The distance to the site's neighbours and maximum gap near the Fermi level of point defects in crystals that contain selenium

Calculations with VASP at the PBE level furnish the distance to the site's neighbours and maximum gap near the Fermi level of the 17 point defects in crystals that contain selenium collected in the following table.

\begin{tabular}{lrrrr}
\hline
crystal & crystal structure & defect & mean distance to neighbours (Å) & max. gap near the Fermi level (eV) \\
\hline
Zn4SeS3 & Amm2 & P-doped, cell of 32 atoms & 2.3192 & 1.5 \\
HgSe & P3\_221 & Zn-doped, cell of 24 atoms & 2.4496 & 0.9 \\
ZnCd5Se5S & Pm & 10\% Al & 2.4652 & 0.5 \\
AlAgSe2 & I-42d & Zn-doped, cell of 32 atoms & 2.4685 & 1.1 \\
Li3PSe4 & I-42m & Zn-doped, cell of 32 atoms & 2.4915 & 1.7 \\
Cd5Te4Se & Cm & P-doped, cell of 30 atoms & 2.5303 & 0.5 \\
Cd2TeSe & R3m & As-doped, cell of 28 atoms & 2.6171 & 0.3 \\
Zn2SeS & R3m & Cl-doped, cell of 28 atoms & 2.6362 & 1.4 \\
Li2Se & antifluorite & 6.25\% Zn, +0.5\% biaxial strain in the (110) plane & 2.6522 & 2.1 \\
Zn2TeSe & R3m & Cd-doped, cell of 28 atoms & 2.7477 & 0.4 \\
HfSeS & – & 25\% Bi, sheet & 2.7991 & 1.3 \\
Cd2SeS & P3m1 & 25\% Sb & 2.8950 & 0.3 \\
WSeS & – & Bi-doped, sheet, cell of 36 atoms & 2.9033 & 1.4 \\
Pb5SeS4 & Immm & 12.5\% P & 2.9313 & 0.3 \\
MgCdSe2 & P6\_3mc & 25\% Br & 2.9949 & 0.8 \\
KNaSe & half-Heusler & 25\% Sr & 3.0126 & 1.5 \\
Bi2Se3 & – & 4.76\% Cl, sheet & 3.2057 & 0.8 \\
\hline
\end{tabular}

Within this table, the maximum gap near the Fermi level and the distance to the site's neighbours show no clear relation to one another. For the other crystals the mean distance to the site's neighbours is 2.7655 Å, while for the 4 that contain zinc it is 2.5421 Å.